**Crystals with the spinel structure: density and lattice parameter a**

The entries in the table are the density and lattice parameter a of 10 crystals with the spinel structure, computed with PET-MAD-S 1.6+D3(BJ) in UPET 0.3.1. Unlike the other columns, the mean atomic mass needs no calculation. It is fixed by the formula alone.

```
crystal   density (g/cm³)  mean atomic mass (u)   a (Å)
Y2CdS4               3.96                 59.78  11.197
MgSc2Se4             4.17                 61.44  11.110
In2CdS4              4.89                 67.18  10.854
MgSc2S4              2.70                 34.64  10.606
Ga2CdS4              4.54                 54.30  10.359
Al2CdS4              3.64                 42.09  10.249
ZnCo2S4              4.79                 44.50   9.522
MgSc2O4              3.58                 25.46   8.716
MgGa2O4              5.26                 32.54   8.319
Mg2GeO4              4.43                 26.46   8.218
```

- The largest lattice parameter a in the table belongs to Y2CdS4 (11.197 Å), the smallest to Mg2GeO4 (8.218 Å).
- If the crystals are compared in pairs, the one with the larger lattice parameter a mostly has the higher mean atomic mass too.
- The trend does not hold for Y2CdS4 and In2CdS4. With 11.197 Å, Y2CdS4 has the larger lattice parameter a (against 10.854 Å for In2CdS4), but its mean atomic mass is lower: 59.78 u against 67.18 u.
- Another case of this kind is MgSc2S4 compared with ZnCo2S4. Although the lattice parameter a of MgSc2S4 (10.606 Å) is larger than that of ZnCo2S4 (9.522 Å), the mean atomic mass of MgSc2S4 (34.64 u) is lower than that of ZnCo2S4 (44.50 u).